What you see in the table are the mean nearest-neighbour distance, density of states near the Fermi level and formation energy of 11 crystals of three elements, calculated with PBE using GPAW 26.7.0. Keep in mind that the mean atomic mass comes from the formula, not from the calculations.

| crystal | structure | mean nearest-neighbour distance (Å) | DOS within 0.2 eV of the Fermi level (states/eV per atom) | mean atomic mass (u) | formation energy (eV/atom) |
|---|---|---|---|---|---|
| Ti2NbN3 | I4/mmm | 2.116 | 0.44 | 38.44 | −1.46 |
| AlNiCu | P3m1 | 2.493 | 0.55 | 49.74 | −0.15 |
| InCuO2 | P4mm | 2.077 | 0.38 | 52.59 | −0.67 |
| Mn2ZnPd | P4/mmm | 2.661 | 0.61 | 70.42 | −0.03 |
| HfSnS4 | Cmmm | 2.525 | 0.08 | 70.91 | −0.84 |
| TiTa3C4 | Pm-3m | 2.224 | 0.30 | 79.85 | −0.76 |
| ZrSnSe4 | P-4m2 | 2.682 | 0.21 | 87.64 | −0.65 |
| HgAsSe2 | R-3m | 2.822 | 0.48 | 108.36 | −0.04 |
| AlCuAu2 | I-4m2 | 2.731 | 0.26 | 121.12 | −0.25 |
| Zn2PbBi | Pm | 2.826 | 0.41 | 136.73 | 0.10 |
| Pt6Si2Ge | P-62m | 2.457 | 0.22 | 144.36 | −0.50 |

Of all the crystals here, Zn2PbBi has the highest formation energy, at 0.10 eV/atom, and Ti2NbN3 has the lowest, at −1.46 eV/atom. The mean nearest-neighbour distance and the formation energy mostly go up together here. Where the mean nearest-neighbour distance is larger, the formation energy is usually higher too. Not every pair fits. For ZrSnSe4 the mean nearest-neighbour distance is 2.682 Å and for AlNiCu it is 2.493 Å, so ZrSnSe4 is ahead there. Its formation energy, however, is lower: −0.65 eV/atom for ZrSnSe4, −0.15 eV/atom for AlNiCu.